Crystals of space group R3m that contain silicon: formation energy and elastic constant C44

The table lists formation energy and elastic constant C44 for 12 crystals of space group R3m that contain silicon. All values were calculated with PET-OMat-S in UPET.

| crystal | formation energy (eV/atom) | C44 (GPa) |
|---|---|---|
| Si3GePbC5 | 0.362 | 105.2 |
| NbSi3Ge3C | 0.327 | 22.6 |
| Si3Ge2Sn5 | 0.171 | 23.8 |
| Si2Ge3Sn5 | 0.140 | 24.1 |
| Si3Ge4Sn3 | 0.105 | 31.9 |
| VSiC2 | 0.068 | 51.9 |
| TaWSiC | −0.129 | 8.3 |
| TaSi7C8 | −0.165 | 85.8 |
| Co2Ni2RuSi10 | −0.394 | 48.9 |
| Co2IrRuSi8 | −0.406 | 56.6 |
| CaSiGe | −0.418 | 39.8 |
| TiNbSiC | −0.590 | 27.6 |

The highest formation energy in the table is that of Si3GePbC5, 0.362 eV/atom. The lowest is that of TiNbSiC, −0.590 eV/atom. In this table, the formation energy and the elastic constant C44 show no clear relation. Averaged over the 6 crystals that contain germanium, the formation energy is 0.115 eV/atom. Averaged over the others, it is −0.269 eV/atom.